# Computed density, density of states near the Fermi level and lattice parameter a of crystals with the antifluorite structure

I calculated the density, density of states near the Fermi level and lattice parameter a of 8 crystals with the antifluorite structure with PBEsol in GPAW, and the results are in the table below.

| crystal | density (g/cm³) | DOS within 0.2 eV of the Fermi level (states/eV per atom) | a (Å) |
|---|---|---|---|
| In2Au | 10.18 | 0.3 | 6.53 |
| Ga2Au | 9.80 | 0.3 | 6.10 |
| Cd2Pb | 8.56 | 0.3 | 6.95 |
| Al2Au | 7.67 | 0.3 | 6.01 |
| Ga2Cu | 7.05 | 0.3 | 5.76 |
| Ti2Ru | 6.24 | 1.5 | 5.94 |
| Ti2Ni | 5.34 | 1.8 | 5.77 |
| Be2Si | 2.08 | 0.1 | 5.28 |

- Of all the crystals here, Cd2Pb has the largest lattice parameter a (6.95 Å), while Be2Si has the smallest (5.28 Å).
- On the whole, the density tends to be higher where the lattice parameter a is larger.
- This does not hold for Cd2Pb and In2Au. Although Cd2Pb has a larger lattice parameter a, 6.95 Å against 6.53 Å, its density of 8.56 g/cm³ is lower than the 10.18 g/cm³ of In2Au.
- The lattice parameter a rises steadily along the series Al2Au 6.01 Å, Ga2Au 6.10 Å, In2Au 6.53 Å, in which one element descends its group of the periodic table.